## Minimum direct gaps of crystals of space group Cm

GPAW 26.7.0 calculations with PBE give the minimum direct gaps of the 13 crystals of space group Cm listed here. Before these calculations, each structure was relaxed with rev-vdW-DF2. The mean atomic mass requires no calculation beyond the formula.

```json
[
  {"crystal": "YAl3B2N6", "mean atomic mass (u)": 23, "minimum direct gap (eV)": 0.994},
  {"crystal": "Al3InB2N6", "mean atomic mass (u)": 25, "minimum direct gap (eV)": 1.088},
  {"crystal": "ZnSn3O4", "mean atomic mass (u)": 61, "minimum direct gap (eV)": 1.293},
  {"crystal": "Mo2SeS3", "mean atomic mass (u)": 61, "minimum direct gap (eV)": 1.449},
  {"crystal": "GeSn3O4", "mean atomic mass (u)": 62, "minimum direct gap (eV)": 1.678},
  {"crystal": "ZnSn7O8", "mean atomic mass (u)": 64, "minimum direct gap (eV)": 0.503},
  {"crystal": "CdSn3O4", "mean atomic mass (u)": 67, "minimum direct gap (eV)": 0.955},
  {"crystal": "Mo4Te2SeS5", "mean atomic mass (u)": 73, "minimum direct gap (eV)": 0.701},
  {"crystal": "ZnPb3O4", "mean atomic mass (u)": 94, "minimum direct gap (eV)": 0.874},
  {"crystal": "PtSn2Se5S", "mean atomic mass (u)": 95, "minimum direct gap (eV)": 0.869},
  {"crystal": "ZnSn7Se8", "mean atomic mass (u)": 96, "minimum direct gap (eV)": 0.416},
  {"crystal": "Mo4Te7S", "mean atomic mass (u)": 109, "minimum direct gap (eV)": 0.794},
  {"crystal": "W4Te7S", "mean atomic mass (u)": 138, "minimum direct gap (eV)": 0.808}
]
```

- A higher mean atomic mass tends to go with a smaller minimum direct gap.
- One departure: GeSn3O4 exceeds YAl3B2N6 in mean atomic mass (62 u against 23 u), while its minimum direct gap of 1.678 eV is larger than the 0.994 eV of YAl3B2N6.
- Likewise, the higher mean atomic mass of PtSn2Se5S relative to ZnSn7O8 (95 u vs. 64 u) coincides with a larger minimum direct gap (0.869 eV vs. 0.503 eV).
- Extremes of minimum direct gap: GeSn3O4 at 1.678 eV and ZnSn7Se8 at 0.416 eV.